The table lists electron affinity, ionisation energy and band gap for 10 single layers. All values were calculated with rev-vdW-DF2 in Quantum ESPRESSO.

```
crystal,electron affinity (eV),ionisation energy (eV),band gap (eV)
NiPtO4,6.94,7.6,0.6
Sn3Se2S4,5.46,6.4,0.9
PdPt3S8,5.28,6.5,1.2
ZnBi2Te4,4.68,5.2,0.5
Sn2BiSb3Te8,4.48,5.2,0.7
P,4.38,6.4,2.0
SnTe,4.13,4.8,0.7
Pb3SO6,3.43,6.2,2.8
GeC,2.98,5.0,2.0
HfSnO3,2.12,5.7,3.6
```

The band gap of HfSnO3 is 3.6 eV, the largest here. The band gap of ZnBi2Te4 is 0.5 eV, the smallest here. Electron affinity and band gap tend to move in opposite directions. Where the electron affinity is larger, the band gap is mostly smaller. Compare PdPt3S8 with SnTe. PdPt3S8 has the larger electron affinity (5.28 eV against 4.13 eV), but its band gap is larger (1.2 eV against 0.7 eV). The 3 crystals that contain tellurium have a mean band gap of 0.6 eV. The others have a mean band gap of 1.9 eV.